Calculated mean nearest-neighbour distance and minimum direct gap for films that contain oxygen

This table reports calculated mean nearest-neighbour distance and minimum direct gap for 9 films that contain oxygen. The calculations used PBEsol in Quantum ESPRESSO.

| crystal | crystal structure | film | mean nearest-neighbour distance (Å) | minimum direct gap (eV) |
|---|---|---|---|---|
| ZnCdO2(11-20) | R3m | 10.1 Å | 1.98 | 0.665 |
| ZrZnO3(11-20) | R3c | 7.9 Å | 1.97 | 3.229 |
| Ba2LiReO6(110) | Fm-3m | 11.4 Å | 2.06 | 1.771 |
| Mg4CdO5(010) | Immm | 4.4 Å | 2.13 | 2.210 |
| Mg2CdO3(010) | Immm | 4.4 Å | 2.15 | 1.762 |
| HfO2(010) | P2_1/c | 10.4 Å | 2.02 | 1.785 |
| Ti3Zn2O8(0001) | R-3m | 4.7 Å | 1.91 | 2.605 |
| TiGeO4(001) | I4_1/a | 10.2 Å | 1.84 | 2.760 |
| ZrTiO4(001) | I4_1/a | 5.2 Å | 1.88 | 3.247 |

- Crystals with a larger minimum direct gap tend to have a smaller mean nearest-neighbour distance.
- Mg4CdO5(010) and ZnCdO2(11-20) depart from this tendency. Mg4CdO5(010) has the larger minimum direct gap (2.210 eV against 0.665 eV), yet its mean nearest-neighbour distance (2.13 Å) is larger than that of ZnCdO2(11-20) (1.98 Å).
- The mean nearest-neighbour distance of Mg2CdO3(010), 2.15 Å, is the largest mean nearest-neighbour distance in the set. At the other end lies TiGeO4(001), with 1.84 Å.